This table contains 7 crystals that contain bismuth together with their density, longitudinal speed of sound, Young's modulus and formation energy, each calculated with MACE-MPA-0 as implemented in MACE.

| crystal | structure | density (g/cm³) | longitudinal speed of sound (km/s) | Young's modulus (GPa) | formation energy (eV/atom) |
|---|---|---|---|---|---|
| Na2SnBi5 | I4/mmm | 8.34 | 2.580 | 33.90 | -0.1455 |
| ZnBi2O6 | Pmn2_1 | 7.57 | 4.225 | 106.56 | -1.0039 |
| MgBi2O6 | Cmmm | 7.31 | 4.995 | 133.47 | -1.3717 |
| Ba2NbBiO6 | Fm-3m | 6.73 | 5.306 | 118.16 | -2.5687 |
| AlGaBi2 | Pmc2_1 | 6.47 | 3.221 | 45.37 | 0.0382 |
| BiSb2As5Te6 | Pm | 6.45 | 2.910 | 40.32 | -0.0336 |
| In2CuBiSe2 | I-4m2 | 6.16 | 3.248 | 39.58 | -0.2599 |

The longitudinal speed of sound ranges from 2.580 km/s for Na2SnBi5 to 5.306 km/s for Ba2NbBiO6. Crystals with a higher longitudinal speed of sound tend to have a higher Young's modulus, although not without exception. Although the longitudinal speed of sound of Ba2NbBiO6 (5.306 km/s) is higher than that of MgBi2O6 (4.995 km/s), the Young's modulus of Ba2NbBiO6 (118.16 GPa) is lower than that of MgBi2O6 (133.47 GPa). The 3 crystals that contain oxygen have a mean longitudinal speed of sound of 4.842 km/s, compared with 2.990 km/s for the others.